# Point defects in crystals that contain copper: distance to the site's neighbours and change in volume per atom

Listed are 17 point defects in crystals that contain copper. For each, distance to the site's neighbours and change in volume per atom were calculated with PET-MAD-S 1.6, using UPET 0.3.1.

```
crystal,crystal structure,defect,mean distance to neighbours (Å),change in volume (%)
Mg3Cu2As2Te,P4/mmm,"Br-doped, cell of 32 atoms",2.8480,-1.140
MgAl2Cu,Cmcm,25% Ni,2.5338,-1.060
ScInCu,P6_3/mmc,"Nb-doped, cell of 36 atoms",3.0398,-0.881
Al2Cu2Rh,R3m,25% Si,2.6004,-0.773
Cu2S,P4_32_12,6.25% P,2.2619,-0.022
CaCuSb,P6_3/mmc,"Te-doped, cell of 24 atoms",2.6156,0.219
LaCu2Ge2,I4/mmm,"Al-doped, cell of 25 atoms",2.4601,0.255
Cu4Pd,P4_2/m,"Zn-doped, cell of 40 atoms",2.6144,0.301
CuAg4PdSn2,Pm,"Zn-doped, cell of 32 atoms",2.9370,0.535
Zn3Cu3P4,P-43m,12.5% S,2.4475,0.647
Al5Cu3Ru2,C2/m,20% Ge,2.7464,0.730
MgCu2O3,Pmmn,8.33% C,2.0274,0.898
Ni2CuSn,Amm2,"Pb-doped, cell of 32 atoms",2.7000,0.991
MgCuPI,Pmm2,12.5% Te,2.6862,2.108
Co2CuS4,spinel,"Ag-doped, cell of 28 atoms",2.3909,2.305
Cu3Sn,Pmmn,8.33% Ag,2.7912,3.142
SrCuH3,cubic perovskite,"Cd-doped, cell of 40 atoms",2.0481,3.292
```

The largest change in volume per atom in the table is that of Cd-doped SrCuH3 (3.292 %), the smallest that of Br-doped Mg3Cu2As2Te (-1.140 %). No clear dependence of change in volume per atom on distance to the site's neighbours is apparent in these data. The 3 crystals that contain aluminium have a mean change in volume per atom of -0.368 %. For the others, the mean is 0.904 %.